Listed below are 7 elemental crystals with their volume per atom and density. All values were calculated with RPBE+D3(BJ), using GPAW 26.7.0.

```
crystal       volume per atom (Å³)  density (g/cm³)
K (bcc)                       78.5             0.83
Ge (diamond)                  21.3             5.65
Sn (diamond)                  31.6             6.24
Mo (bcc)                      13.6            11.73
Ru (hcp)                      12.3            13.59
Pd (fcc)                      13.0            13.63
Os (hcp)                      12.9            24.47
```

K has the largest volume per atom in the table, at 78.5 Å³, and Ru the smallest, at 12.3 Å³. Broadly, as the density rises here, the volume per atom falls. Sn and Ge are an exception. The density of Sn, 6.24 g/cm³, exceeds that of Ge, 5.65 g/cm³, yet the volume per atom of Sn is larger: 31.6 Å³ against 21.3 Å³. The atoms of Sn take up more room than those of Ge, yet Sn is denser. The reason is mass. Its atoms average 118.7 u, against 72.6 u for Ge, and density is mean atomic mass divided by volume per atom.